The following values of the maximum atomic spin moments refer to 10 crystals of three elements and were obtained from PBEsol calculations performed with FLEUR. The calculations start from structures that had already been relaxed at the PBE level. The mean atomic mass in the table is not a result of the calculations but follows directly from the chemical formula.

```
crystal,structure,mean atomic mass (u),max. spin moment of an atom (μB)
MgMnO2,P3m1,27.8,4.201
MnGeO4,Cmmm,31.9,2.571
Al2CoNi,Imm2,42.9,0.349
Fe8Co5Ni3,P2/m,57.3,2.771
VPbO3,cubic perovskite,61.2,0.310
V3Zn8Ag,P4/mmm,65.3,1.653
Cr2CuSe4,spinel,69.1,2.810
AlCoRh2,P-3m1,72.9,1.910
Mn2TeSe,P3m1,79.1,4.389
Al6CoIr5,Cmmm,98.5,0.553
```

The values of the mean atomic mass and of the maximum atomic spin moment appear largely unrelated in the present selection.